### Calculated volume per atom and density of crystals of two elements

Calculations with HSEsol+SOC in the unnamed code gave the volume per atom and density of the 10 crystals of two elements in this table. The mean atomic mass is not a calculated result. It follows from the formula.

```
crystal	structure	volume per atom (Å³)	mean atomic mass (u)	density (g/cm³)
GaSb	rock salt	22.941	95.74	6.930
TiB	Cmcm	10.265	29.34	4.746
Ti2V	Cmcm	15.290	48.89	5.310
NiTe2	CdI2 type	21.987	104.63	7.902
Ti2W	Cmcm	16.049	93.19	9.642
VPt2	Immm	13.896	147.03	17.570
Ta5Mo3	P4/mmm	16.578	149.07	14.932
GaN	rock salt	9.125	41.87	7.618
HfB	Cmcm	12.679	94.65	12.396
Ti2Ta	Cmcm	17.112	92.23	8.950
```

The highest density belongs to VPt2, at 17.570 g/cm³, and the lowest density to TiB, at 4.746 g/cm³. As a tendency, the density is higher where the mean atomic mass is higher.

An exception: GaSb has a higher mean atomic mass than Ti2Ta (95.74 u against 92.23 u), and still its density of 6.930 g/cm³ is lower than that of Ti2Ta, 8.950 g/cm³. Although GaSb has heavier atoms than Ti2Ta, its volume per atom is 22.941 Å³ against 17.112 Å³. As density is mean atomic mass over volume per atom, this makes GaSb the less dense. GaSb and HfB have nearly the same mean atomic mass (95.74 u and 94.65 u), but their density differs clearly: 6.930 g/cm³ against 12.396 g/cm³. The mean density is 7.162 g/cm³ among the 4 crystals that contain titanium and 11.225 g/cm³ among the rest.